Using SIESTA with PBE+D3, the distance to the site's neighbours and change in volume per atom were calculated for 14 point defects in crystals that contain oxygen, and the results are gathered in the table.

| crystal | crystal structure | defect | mean distance to neighbours (Å) | change in volume (%) |
|---|---|---|---|---|
| CdO | rock salt | F-doped, cell of 32 atoms | 2.4699 | 1.157 |
| MgZn4O5 | I-4m2 | 10% Cl | 2.4250 | 7.344 |
| MgZn2CdO4 | R3m | 6.25% P | 2.3834 | 2.572 |
| BaSn2PbO6 | Amm2 | 8.33% F | 2.3075 | 4.993 |
| MgZnO2 | Cm | 11.1% La, −2% biaxial strain in the (10-10) plane | 2.2663 | 3.243 |
| NaLiAl2O4 | Pc | Zn-doped, cell of 32 atoms | 2.1791 | 2.188 |
| SnSiO4 | Cmmm | Sb-doped, cell of 24 atoms | 2.1126 | 1.901 |
| SiO2 | P6_322 | Sn-doped, cell of 36 atoms | 1.9669 | 2.455 |
| GeSnO4 | Cmmm | Al-doped, cell of 24 atoms | 1.9514 | -0.372 |
| Mg6ZnSnO8 | C2/m | 8.33% Al | 1.9463 | 0.663 |
| MgZn3O4 | I-42m | Ga-doped, cell of 32 atoms | 1.9274 | 1.157 |
| SrCu2O2 | I4_1/amd | 12.5% N | 1.8281 | 0.251 |
| ZnO | wurtzite | 4.17% Al | 1.8206 | -0.047 |
| GeO2 | P3_221 | 16.7% Al | 1.7787 | -0.031 |

- The change in volume per atom and the distance to the site's neighbours tend to rise together, with a larger change in volume per atom generally accompanied by a larger distance to the site's neighbours.
- Not every crystal follows this pattern. Compare MgZnO2 with 11.1% La and F-doped CdO, whose change in volume per atom values are 3.243 % and 1.157 %, respectively. Although the change in volume per atom of MgZnO2 with 11.1% La is larger, its distance to the site's neighbours (2.2663 Å) is smaller than that of F-doped CdO (2.4699 Å).
- The change in volume per atom spans from -0.372 % for Al-doped GeSnO4 up to 7.344 % for MgZn4O5 with 10% Cl.